# Single layers: mean nearest-neighbour distance, density of states near the Fermi level and energy above the bulk

The table below lists the mean nearest-neighbour distance, density of states near the Fermi level and energy above the bulk of 10 single layers, calculated with rev-vdW-DF2 in VASP.

| crystal | mean nearest-neighbour distance (Å) | DOS within 0.2 eV of the Fermi level (states/eV per atom) | energy above the bulk (J/m²) |
|---|---|---|---|
| ZnSiTe3 | 2.7267 | 0.403 | 0.387 |
| CdSiTe2Se | 2.7773 | 0.374 | 0.330 |
| FeS | 2.1658 | 0.512 | 0.393 |
| FeCl2 | 2.4498 | 0.803 | 0.236 |
| CrSbS3 | 2.4106 | 0.462 | 0.330 |
| GaSbTeSe2 | 2.7094 | 0.148 | 0.338 |
| NbSnSe4 | 2.6329 | 0.452 | 0.379 |
| CoTe2 | 2.5433 | 0.609 | 0.719 |
| Bi3Se4 | 2.9183 | 0.335 | 0.307 |
| TiSn2Se6 | 2.6410 | 0.254 | 0.315 |

Where the density of states near the Fermi level is higher, the mean nearest-neighbour distance is mostly smaller. For ZnSiTe3 (density of states near the Fermi level 0.403 states/eV per atom, mean nearest-neighbour distance 2.7267 Å) and TiSn2Se6 (density of states near the Fermi level 0.254 states/eV per atom, mean nearest-neighbour distance 2.6410 Å), the tendency fails: the higher density of states near the Fermi level belongs to ZnSiTe3, yet its mean nearest-neighbour distance is larger. Among these crystals, Bi3Se4 has the largest mean nearest-neighbour distance, at 2.9183 Å, and FeS the smallest, at 2.1658 Å.